**Exercise on crystals that contain zinc: shear modulus, effective hole mass, bulk modulus and formation energy**

We start from 17 crystals that contain zinc. For each of them the table gives the shear modulus, effective hole mass, bulk modulus and formation energy, calculated at the PBE level with the unnamed plane-wave code.

```json
[
  {"crystal": "Mg2ZnCdTe4 (Pm)", "shear modulus (GPa)": 13.99, "hole mass (mₑ)": 0.315, "bulk modulus (GPa)": 36, "formation energy (eV/atom)": -0.66},
  {"crystal": "ZnCd4Te5 (Imm2)", "shear modulus (GPa)": 14.72, "hole mass (mₑ)": 0.143, "bulk modulus (GPa)": 36, "formation energy (eV/atom)": -0.46},
  {"crystal": "Mg3ZnHg2Se6 (P3m1)", "shear modulus (GPa)": 15.48, "hole mass (mₑ)": 0.261, "bulk modulus (GPa)": 45, "formation energy (eV/atom)": -0.80},
  {"crystal": "Zn3CdTe2Se2 (Cmm2)", "shear modulus (GPa)": 20.82, "hole mass (mₑ)": 0.170, "bulk modulus (GPa)": 46, "formation energy (eV/atom)": -0.55},
  {"crystal": "MgZn2Se3 (Pmm2)", "shear modulus (GPa)": 22.33, "hole mass (mₑ)": 0.311, "bulk modulus (GPa)": 52, "formation energy (eV/atom)": -0.88},
  {"crystal": "Zn6TeSe5 (P3m1)", "shear modulus (GPa)": 25.55, "hole mass (mₑ)": 0.268, "bulk modulus (GPa)": 53, "formation energy (eV/atom)": -0.65},
  {"crystal": "Zn6TeSe4S (P3m1)", "shear modulus (GPa)": 26.23, "hole mass (mₑ)": 0.265, "bulk modulus (GPa)": 55, "formation energy (eV/atom)": -0.66},
  {"crystal": "Zn3CdSe2S2 (P3m1)", "shear modulus (GPa)": 24.40, "hole mass (mₑ)": 0.337, "bulk modulus (GPa)": 57, "formation energy (eV/atom)": -0.69},
  {"crystal": "ZnBe3Te2S2 (R3m)", "shear modulus (GPa)": 41.02, "hole mass (mₑ)": 0.352, "bulk modulus (GPa)": 65, "formation energy (eV/atom)": -0.58},
  {"crystal": "MgZnCd2S2O2 (Amm2)", "shear modulus (GPa)": 18.19, "hole mass (mₑ)": 0.448, "bulk modulus (GPa)": 69, "formation energy (eV/atom)": -1.17},
  {"crystal": "MgZnCd2O4 (Amm2)", "shear modulus (GPa)": 24.78, "hole mass (mₑ)": 0.403, "bulk modulus (GPa)": 98, "formation energy (eV/atom)": -1.48},
  {"crystal": "MgZn3Cd2O6 (P31m)", "shear modulus (GPa)": 32.07, "hole mass (mₑ)": 0.437, "bulk modulus (GPa)": 111, "formation energy (eV/atom)": -1.46},
  {"crystal": "MgZnO2 (P-4m2)", "shear modulus (GPa)": 43.83, "hole mass (mₑ)": 0.842, "bulk modulus (GPa)": 121, "formation energy (eV/atom)": -2.01},
  {"crystal": "ZrZnO3 (C2/m)", "shear modulus (GPa)": 62.62, "hole mass (mₑ)": 0.889, "bulk modulus (GPa)": 125, "formation energy (eV/atom)": -2.56},
  {"crystal": "Ti2ZnGeO6 (R3)", "shear modulus (GPa)": 31.43, "hole mass (mₑ)": 4.508, "bulk modulus (GPa)": 133, "formation energy (eV/atom)": -2.24},
  {"crystal": "Zn2GeSnO6 (R3)", "shear modulus (GPa)": 82.19, "hole mass (mₑ)": 2.446, "bulk modulus (GPa)": 179, "formation energy (eV/atom)": -1.49},
  {"crystal": "ZnAl6SiN8 (Pm)", "shear modulus (GPa)": 117.66, "hole mass (mₑ)": 1.230, "bulk modulus (GPa)": 192, "formation energy (eV/atom)": -1.20}
]
```

Compare the effective hole mass with the bulk modulus: where one is larger, the other is usually higher too. The tendency does not hold for Mg2ZnCdTe4 and Zn6TeSe4S. The effective hole mass of Mg2ZnCdTe4 is larger, 0.315 mₑ against 0.265 mₑ, but its bulk modulus, 36 GPa, is lower than that of Zn6TeSe4S, 55 GPa. Averaged over the 7 crystals that contain oxygen, the effective hole mass is 1.425 mₑ. For the remaining crystals the average is 0.365 mₑ. The effective hole mass is largest for Ti2ZnGeO6, at 4.508 mₑ, and smallest for ZnCd4Te5, at 0.143 mₑ. A calculation like this cannot show that a crystal can be made, and some of the crystals listed have so far existed only on paper.